**Calculated density of states near the Fermi level, density and lattice parameter a of crystals of space group P-3m1 that contain carbon**

Listed below are 6 crystals of space group P-3m1 that contain carbon together with their density of states near the Fermi level, density and lattice parameter a. These values were obtained from calculations with LDA performed in ABINIT.

| crystal | DOS within 0.2 eV of the Fermi level (states/eV per atom) | density (g/cm³) | a (Å) |
|---|---|---|---|
| Hf2TaC2N | 0.244 | 14.26 | 3.167 |
| Zr2TaC2N | 0.277 | 9.61 | 3.200 |
| WMoC2 | 0.326 | 12.42 | 2.877 |
| Ti2TaC2N | 0.336 | 8.84 | 3.035 |
| HfMoC2 | 0.389 | 10.89 | 3.104 |
| VMoC2 | 0.712 | 7.44 | 2.850 |

In most cases, a larger lattice parameter a was accompanied by a lower density of states near the Fermi level. This did not hold for HfMoC2 and WMoC2. The lattice parameter a of HfMoC2, 3.104 Å, exceeded that of WMoC2, 2.877 Å, but the density of states near the Fermi level of HfMoC2 was higher, at 0.389 states/eV per atom against 0.326 states/eV per atom. Averaged over the 3 crystals that contain molybdenum, the lattice parameter a was 2.944 Å, compared with 3.134 Å for the remaining crystals.